**Calculated electron affinity and minimum direct gap for films with (11-20) faces**

Here are 11 films with (11-20) faces with their electron affinity and minimum direct gap. These values come from PBE+D3(BJ) calculations run in SIESTA. Before these calculations, the structures had been relaxed with a different method, PBEsol.

| crystal | crystal structure | film | electron affinity (eV) | minimum direct gap (eV) |
|---|---|---|---|---|
| Na3I2Br(11-20) | P-6m2 | 6.5 Å | 1.83 | 3.78 |
| Mg3ZnSe4(11-20) | R-3m | 3.8 Å | 3.18 | 3.11 |
| CdHg4Te4Se(11-20) | R3m | 4.6 Å | 3.27 | 1.80 |
| GaAlAs2(11-20) | P3m1 | 4.0 Å | 3.55 | 1.99 |
| Al4Ga2Bi3Sb3(11-20) | – | 9 Å, Bi at the surface | 3.57 | 1.07 |
| GaInSb2(11-20) | P3m1 | 8.9 Å | 3.60 | 1.26 |
| GaN(11-20) | R-3m | 9.4 Å | 3.62 | 0.59 |
| Ga2AsP(11-20) | P3m1 | 3.9 Å | 3.63 | 1.93 |
| Cd2AsBr(11-20) | P3m1 | 8.9 Å | 4.15 | 0.97 |
| GaInN2(11-20) | P3m1 | 5.0 Å | 4.46 | 0.68 |
| Al2GaIn2As5(11-20) | R3m | 6.2 Å | 4.66 | 0.56 |

In this set, Na3I2Br(11-20) has the largest minimum direct gap, 3.78 eV, and Al2GaIn2As5(11-20) the smallest, 0.56 eV. There is a general tendency for the electron affinity to be smaller when the minimum direct gap is larger, but it is a tendency, not a strict rule. Ga2AsP(11-20) and Al4Ga2Bi3Sb3(11-20) go against the trend. The minimum direct gap is larger for Ga2AsP(11-20) (1.93 eV versus 1.07 eV), but the electron affinity of Ga2AsP(11-20) (3.63 eV) is larger than that of Al4Ga2Bi3Sb3(11-20) (3.57 eV). Splitting the table helps here: 7 crystals contain gallium, with a mean minimum direct gap of 1.15 eV, while the others average 2.42 eV.